For each of 11 crystals with the cubic perovskite structure, we calculated the lattice parameter a and bulk modulus with SevenNet-l3i5, using SevenNet 0.13.0.

\begin{tabular}{lrr}
\hline
crystal & a (Å) & bulk modulus (GPa) \\
\hline
RbPbBr3 & 5.9847 & 18.9 \\
KHgCl3 & 5.3407 & 27.5 \\
KSnF3 & 4.7078 & 42.1 \\
CsHgF3 & 4.6666 & 48.3 \\
NaMgF3 & 3.9531 & 67.0 \\
LaFeS3 & 4.5266 & 105.6 \\
SrHfO3 & 4.1406 & 164.4 \\
GeSnO3 & 4.0338 & 172.8 \\
AlGaO3 & 3.6642 & 185.5 \\
BaSiO3 & 3.8384 & 195.4 \\
YAlO3 & 3.7190 & 199.3 \\
\hline
\end{tabular}

Sorting the table by lattice parameter a shows the bulk modulus mostly decreasing as the lattice parameter a increases. Compare SrHfO3 and NaMgF3. The lattice parameter a of SrHfO3 (4.1406 Å) is larger than that of NaMgF3 (3.9531 Å), but the bulk modulus of SrHfO3 (164.4 GPa) is higher than that of NaMgF3 (67.0 GPa). The 5 crystals that contain oxygen have a mean bulk modulus of 183.5 GPa, compared with 51.6 GPa for the rest. The bulk modulus ranges from 18.9 GPa for RbPbBr3 to 199.3 GPa for YAlO3.